We calculated the density and mean nearest-neighbour distance of 14 crystals that contain calcium with MACE-MPA-0 in MACE. The table collects the results. Unlike the other columns, the mean atomic mass follows directly from the formula.

```
crystal     structure  density (g/cm³)  mean atomic mass (u)  mean nearest-neighbour distance (Å)
CaSO4           F-43m            1.466                 22.69                                1.600
CaLiVF6         P-31c            2.965                 23.55                                2.028
CaMnC2O6          R-3            3.034                 21.50                                1.503
SrCaBr2Cl2        R3m            3.314                 59.73                                3.022
Ca3Sc2HfO9      P-3m1            4.255                 35.51                                2.159
CaGe2          P6/mmm            4.270                 61.78                                2.818
CaMgTi4O8        Amm2            4.307                 27.42                                2.059
SrCa2Te3         C2/c            4.413                 91.76                                3.214
SrCa2Te3         C2/m            4.415                 91.76                                3.221
SrCaTi2O6        Amm2            4.420                 31.94                                2.034
Ca2TaFeO6      P4/mmm            5.444                 41.29                                2.100
CaPd2Si2       I4/mmm            5.795                 61.82                                2.580
CaZr3Pb2O9       Amm2            6.393                 58.14                                2.110
CaZrIr6Si4     P6/mmm           12.014                116.41                                2.542
```

Of all entries, SrCa2Te3 (C2/m) has the largest mean nearest-neighbour distance and CaMnC2O6 the smallest mean nearest-neighbour distance, with 3.221 Å and 1.503 Å. As a tendency, a higher mean atomic mass is found together with a larger mean nearest-neighbour distance.

SrCaBr2Cl2 runs against this tendency: its mean nearest-neighbour distance is larger than that of CaZrIr6Si4 (3.022 Å vs. 2.542 Å), but its mean atomic mass is lower (59.73 u vs. 116.41 u). Nearly equal mean nearest-neighbour distance does not imply similar mean atomic mass: CaPd2Si2 and CaZrIr6Si4 have 2.580 Å and 2.542 Å, but 61.82 u and 116.41 u.